# Computed maximum gap near the Fermi level and distance to the site's neighbours across bromine-doped crystals

Below are 10 bromine-doped crystals with their maximum gap near the Fermi level and distance to the site's neighbours. Each value was computed in the unnamed plane-wave code at the r2SCAN level.

| crystal | crystal structure | defect | max. gap near the Fermi level (eV) | mean distance to neighbours (Å) |
|---|---|---|---|---|
| NaSbSe2 | R-3m | Br-doped, cell of 64 atoms | 0.90 | 3.0766 |
| CdAg2SnSe2S2 | Fmm2 | Br-doped, cell of 32 atoms | 0.27 | 2.9049 |
| ZnInAsTe | R3m | Br-doped, cell of 28 atoms | 0.63 | 2.8543 |
| Mg4TeS3 | Pm | Br-doped, cell of 32 atoms | 1.51 | 2.7834 |
| Ga2HgSe4 | I-4 | Br-doped, cell of 35 atoms | 1.36 | 2.7720 |
| MnIn2O4 | spinel | Br-doped, cell of 28 atoms | 0.79 | 2.6975 |
| AlGaCu2S4 | I-42m | Br-doped, cell of 32 atoms | 0.92 | 2.6893 |
| MgBe4Se4S | Imm2 | Br-doped, cell of 50 atoms | 2.93 | 2.6086 |
| Lu2TaNbO8 | P2 | Br-doped, cell of 24 atoms | 3.21 | 2.5659 |
| SrTiO3 | cubic perovskite | Br-doped, cell of 40 atoms | 2.14 | 2.3320 |

The maximum gap near the Fermi level spans from 0.27 eV for Br-doped CdAg2SnSe2S2 to 3.21 eV for Br-doped Lu2TaNbO8. In most cases, where the maximum gap near the Fermi level is larger, the distance to the site's neighbours is smaller. The trend fails for Br-doped NaSbSe2 against Br-doped ZnInAsTe. Maximum gap near the Fermi level: 0.90 eV and 0.63 eV. Distance to the site's neighbours: 3.0766 Å and 2.8543 Å. The distance to the site's neighbours of Br-doped NaSbSe2 is larger despite the larger maximum gap near the Fermi level.